Calculated Young's modulus, elastic constant C11 and minimum direct gap for crystals that contain lithium

This entry lists 7 crystals that contain lithium together with their Young's modulus, elastic constant C11 and minimum direct gap, which I obtained from PBEsol calculations in the unnamed code.

```
crystal          structure  Young's modulus (GPa)  C11 (GPa)  minimum direct gap (eV)
LiTaO3    cubic perovskite                  277.6      478.6                    3.095
LiScRhSb             F-43m                  158.4      169.8                    1.289
LiLuRhSb             F-43m                  149.6      164.1                    0.956
LiYRhSb              F-43m                  143.5      162.2                    1.170
Li2HfF6              P-31m                   93.4       99.3                    7.693
Li2ZrF6              P-31m                   91.5       97.8                    6.949
Li2PbF6               P321                   42.7       66.0                    3.420
```

In this set the elastic constant C11 is lowest for Li2PbF6 (66.0 GPa) and highest for LiTaO3 (478.6 GPa). Every crystal has the same rank in Young's modulus as in elastic constant C11. For the 3 entries that contain fluorine, the mean elastic constant C11 comes to 87.7 GPa, compared with 243.7 GPa for all others. These results say nothing about whether each crystal can actually be made, and some exist only on paper.